# Calculated work function and density of states near the Fermi level for films with (001) faces

The work function and density of states near the Fermi level given below were computed for 11 films with (001) faces at the r2SCAN level, with the unnamed code used for all runs. The crystal structures had been relaxed beforehand with PBEsol, a different method from the one used here.

\begin{tabular}{lrrrr}
\hline
crystal & crystal structure & film & work function (eV) & DOS within 0.2 eV of the Fermi level (states/eV per atom) \\
\hline
Ni5P8S2(001) & – & 14 Å, S at the surface & 5.1 & 0.348 \\
FeCo(001) & Imma & 7.9 Å & 4.9 & 0.553 \\
HfTiSi4(001) & C2/m & 6.4 Å & 4.8 & 0.343 \\
PdPtSiGe(001) & P2\_1/m & 12.2 Å & 4.6 & 0.302 \\
Mn2PtIr(001) & C2/m & 4.3 Å & 4.6 & 0.844 \\
WMo2(001) & Cmcm & 11.1 Å & 4.6 & 0.664 \\
Fe2Si(001) & I4/mmm & 4.4 Å & 4.5 & 0.677 \\
CoCu3(001) & Cmcm & 7.0 Å & 4.5 & 0.506 \\
Ni3Sn2Sb2(001) & C2/m & 10.2 Å & 4.5 & 0.414 \\
Ni4SiGe3(001) & – & 12 Å, Si at the surface & 4.3 & 0.397 \\
AlNi4Ge3(001) & – & 12 Å, Al at the surface & 4.0 & 0.297 \\
\hline
\end{tabular}

The largest work function in the table is found for Ni5P8S2(001) (5.1 eV), and the smallest work function for AlNi4Ge3(001) (4.0 eV). In this set of crystals, density of states near the Fermi level and work function do not appear to be related in any clear way. A mean work function of 4.3 eV is obtained for the 3 crystals that contain germanium, compared with 4.7 eV for the others.